The change in volume per atom and distance to the site's neighbours of 10 arsenic-doped crystals were computed at the PBEsol level with GPAW. The table below collects the results.

| crystal | crystal structure | defect | change in volume (%) | mean distance to neighbours (Å) |
|---|---|---|---|---|
| Se | P3_221 | As-doped, cell of 27 atoms | -1.12 | 2.508 |
| Si6GeC5 | R3 | As-doped, cell of 48 atoms | -0.24 | 2.262 |
| Si3Ge | Amm2 | As-doped, +0.75% biaxial strain in the (11-20) plane, cell of 32 atoms | -0.22 | 2.442 |
| Si | diamond | As-doped, cell of 32 atoms | -0.03 | 2.423 |
| CoGe | P2_13 | As-doped, cell of 32 atoms | 0.18 | 2.633 |
| Si2Ge3C | P3m1 | As-doped, cell of 24 atoms | 0.28 | 2.414 |
| PbS2 | I4/mcm | As-doped, cell of 24 atoms | 0.47 | 2.245 |
| ZnS | P6_3mc | As-doped, cell of 32 atoms | 0.88 | 2.386 |
| CoRuSi2 | P4/mmm | As-doped, cell of 32 atoms | 1.09 | 2.700 |
| SiGe3 | P-4m2 | As-doped, cell of 32 atoms | 1.22 | 2.510 |

In these results, distance to the site's neighbours and change in volume per atom did not appear to be related in any clear way. As-doped CoRuSi2 had the largest distance to the site's neighbours in the table (2.700 Å), and As-doped PbS2 had the smallest distance to the site's neighbours (2.245 Å). Although As-doped Se and As-doped SiGe3 were nearly matched in distance to the site's neighbours (2.508 Å against 2.510 Å), the change in volume per atom came out at -1.12 % for As-doped Se and 1.22 % for As-doped SiGe3.